**Band gap and volume per atom of crystals of space group P6_3/mmc**

This table gathers calculated band gap and volume per atom for 8 crystals of space group P6_3/mmc. The calculations were done in Quantum ESPRESSO 7.5 with WC.

| crystal | band gap (eV) | volume per atom (Å³) |
|---|---|---|
| HfCr2 | 0.000 | 14.4 |
| PbTe | 1.004 | 41.5 |
| Ti2AlC | 0.000 | 13.7 |
| TiC | 0.000 | 11.9 |
| Ti2AlN | 0.000 | 12.9 |
| LiBC | 0.810 | 7.6 |
| ScCr2 | 0.000 | 14.4 |
| Sn | 0.000 | 34.7 |

The volume per atom spans from 7.6 Å³ for LiBC to 41.5 Å³ for PbTe. For these crystals, the band gap and the volume per atom seem to vary independently of each other. If we split the table, the 3 crystals that contain carbon come to a mean volume per atom of 11.1 Å³, compared with 23.6 Å³ for the others.